Crystals that contain lead and their calculated minimum direct gap and volume per atom

These 18 crystals that contain lead are listed with their minimum direct gap and volume per atom, which we calculated with WC in GPAW. No calculation is needed for the mean atomic mass, since the formula fixes it.

| crystal | structure | minimum direct gap (eV) | mean atomic mass (u) | volume per atom (Å³) |
|---|---|---|---|---|
| HgPbTe2 | P6_3mc | 0.54 | 166 | 39.693 |
| Pb2TeSe | P3m1 | 0.79 | 155 | 38.458 |
| MgPbTeSe | P3m1 | 1.34 | 110 | 34.201 |
| PbTe | rock salt | 0.59 | 167 | 33.255 |
| CdPbSe2 | P-4m2 | 1.01 | 119 | 33.117 |
| PbCl2 | rutile | 2.99 | 93 | 32.720 |
| Pb3Te2Se | I4/mmm | 0.25 | 159 | 31.658 |
| SiPbS3 | R3c | 1.32 | 66 | 26.616 |
| CdPbS2 | Pmn2_1 | 1.44 | 96 | 23.551 |
| Li2HfPbSe4 | Pmm2 | 0.56 | 89 | 22.919 |
| PbF2 | fluorite | 4.40 | 82 | 16.923 |
| Ba2ZrPbO6 | Fm-3m | 2.44 | 67 | 15.055 |
| HfPbO3 | P4mm | 2.56 | 87 | 14.188 |
| PbZrO3 | cubic perovskite | 2.32 | 69 | 14.120 |
| HfPbO3 | cubic perovskite | 2.35 | 87 | 14.029 |
| Ba2TiPbO6 | Fm-3m | 1.70 | 63 | 14.022 |
| PbTiO3 | P4mm | 2.18 | 61 | 12.608 |
| Si5PbC6 | P31m | 2.48 | 35 | 11.406 |

Sort by mean atomic mass and the volume per atom mostly climbs along, though a few crystals step out of line. The trend fails for HfPbO3 (P4mm) and SiPbS3. HfPbO3 (P4mm) leads in mean atomic mass, 87 u to 66 u, and yet its volume per atom of 14.188 Å³ is smaller than the 26.616 Å³ of SiPbS3. Averaged over the 5 crystals that contain tellurium, the volume per atom is 35.453 Å³, against 19.329 Å³ for the rest.